This table contains 11 nitrogen interstitials with their gap between filled and empty levels and maximum shift of a host atom, calculated with PBEsol in the unnamed plane-wave code.

| crystal | crystal structure | defect | gap between filled and empty levels (eV) | max. shift of a host atom (Å) |
|---|---|---|---|---|
| GaAlN2 | P-4m2 | N interstitial, cell of 33 atoms | 0.78 | 0.78 |
| BC2N | P222_1 | N interstitial, −0.8% biaxial strain in the (010) plane, cell of 65 atoms | 0.84 | 0.60 |
| Sc2GaIn2N5 | Cm | N interstitial, cell of 31 atoms | 0.22 | 0.59 |
| Si3N4 | I-43d | N interstitial, cell of 29 atoms | 0.10 | 0.51 |
| ScAlN2 | Cm | N interstitial, cell of 37 atoms | 0.00 | 0.60 |
| Ta2As3P | Cm | N interstitial, cell of 37 atoms | 0.00 | 0.39 |
| Ga3InN4 | P6_3mc | N interstitial, cell of 49 atoms | 0.15 | 0.74 |
| Mg3ZnSi4N8 | P1 | N interstitial, cell of 33 atoms | 0.53 | 0.73 |
| Li2PNO2 | Cmc2_1 | N interstitial, cell of 49 atoms | 0.92 | 0.78 |
| GaInN2 | P3m1 | N interstitial, cell of 37 atoms | 0.00 | 0.56 |
| AlN | wurtzite | N interstitial, cell of 49 atoms | 0.51 | 0.59 |

For the N interstitial in ScAlN2 and the N interstitial in AlN, maximum shift of a host atom is nearly the same, 0.60 Å and 0.59 Å. Gap between filled and empty levels, at 0.00 eV and 0.51 eV, is clearly different. A larger maximum shift of a host atom mostly goes with a larger gap between filled and empty levels. One exception: maximum shift of a host atom is 0.74 Å for the N interstitial in Ga3InN4 and 0.60 Å for the N interstitial in BC2N, while gap between filled and empty levels is 0.15 eV for the N interstitial in Ga3InN4 and 0.84 eV for the N interstitial in BC2N, so the gap between filled and empty levels of the N interstitial in Ga3InN4 is smaller despite its larger maximum shift of a host atom. Another case: the N interstitial in ScAlN2 has a larger maximum shift of a host atom than the N interstitial in Sc2GaIn2N5 (0.60 Å vs. 0.59 Å), while the gap between filled and empty levels of the N interstitial in ScAlN2 (0.00 eV) is smaller than that of the N interstitial in Sc2GaIn2N5 (0.22 eV). Crystals that contain indium (3 entries) have a mean gap between filled and empty levels of 0.12 eV, the others one of 0.46 eV.